# Table of band gap and volume per atom for crystals that contain oxygen

Calculations with SCAN+rVV10 in VASP 6.6.1 were carried out for 11 crystals that contain oxygen, and the resulting band gap and volume per atom are collected in the table.

```
crystal          structure  band gap (eV)  volume per atom (Å³)
LiAlO2            I4_1/amd            7.2                   7.7
MgHfO3                 R-3            5.6                  11.2
HfO2                rutile            4.4                  12.2
TiO2              I4_1/amd            2.5                  11.4
LuScB2O6               R-3            5.1                  10.5
SrTiO3    cubic perovskite            2.3                  11.9
MgSiO3                Cmcm            6.0                   8.0
RuO2                rutile            0.0                  10.3
PbO2                  Pbcn            0.0                  13.6
Bi2Te2O               C2/m            0.4                  27.6
ZrO2              P4_2/nmc            4.6                  11.2
```

Of all entries, Bi2Te2O has the largest volume per atom, at 27.6 Å³, while LiAlO2 has the smallest volume per atom, at 7.7 Å³. Band gap and volume per atom run roughly against each other: the crystals with a larger band gap mostly have a smaller volume per atom. A counterexample is given by HfO2 and RuO2. Although HfO2 has the larger band gap (4.4 eV against 0.0 eV), a larger volume per atom is obtained for it (12.2 Å³ against 10.3 Å³).